# Calculated basal-plane lattice thermal conductivity at 300 K, linear thermal expansion coefficient at 300 K, Grüneisen parameter and heat capacity at 300 K for crystals of three elements

What follows is a table of 9 crystals of three elements. The basal-plane lattice thermal conductivity at 300 K, linear thermal expansion coefficient at 300 K, Grüneisen parameter and heat capacity at 300 K in it were calculated at the PET-OMAD-S level with UPET.

\begin{tabular}{lrrrrr}
\hline
crystal & structure & basal-plane lattice thermal conductivity at 300 K (W/(m K)) & linear thermal expansion at 300 K (×10⁻⁶/K) & Grüneisen parameter at 300 K & isobaric heat capacity at 300 K (J/(K·mol of atoms)) \\
\hline
Sc2GaN3 & P-3m1 & 11 & 10 & 2.0 & 19.64 \\
InTlS2 & R-3m & 1 & 19 & 1.8 & 24.50 \\
LiCoO2 & R-3m & 38 & 13 & 1.5 & 18.37 \\
K4ZnP2 & R-3m & 1 & 28 & 1.2 & 24.62 \\
LiNbO3 & R3c & 4 & 11 & 1.2 & 19.41 \\
CaZn2P2 & P-3m1 & 6 & 12 & 1.2 & 23.20 \\
Be2TeS & P-4m2 & 62 & 10 & 1.2 & 19.93 \\
AlCuO2 & P6\_3/mmc & 46 & 7 & 1.1 & 17.99 \\
ZnCdTe2 & P3m1 & 4 & 6 & 0.6 & 24.30 \\
\hline
\end{tabular}

As a rough rule, crystals with a higher basal-plane lattice thermal conductivity at 300 K here tend to have a lower heat capacity at 300 K, though not in every case. For Be2TeS and LiCoO2, the basal-plane lattice thermal conductivity at 300 K is 62 W/(m K) and 38 W/(m K), and the heat capacity at 300 K is 19.93 J/(K·mol of atoms) and 18.37 J/(K·mol of atoms). Here the crystal with the higher basal-plane lattice thermal conductivity at 300 K has the higher heat capacity at 300 K, against the tendency.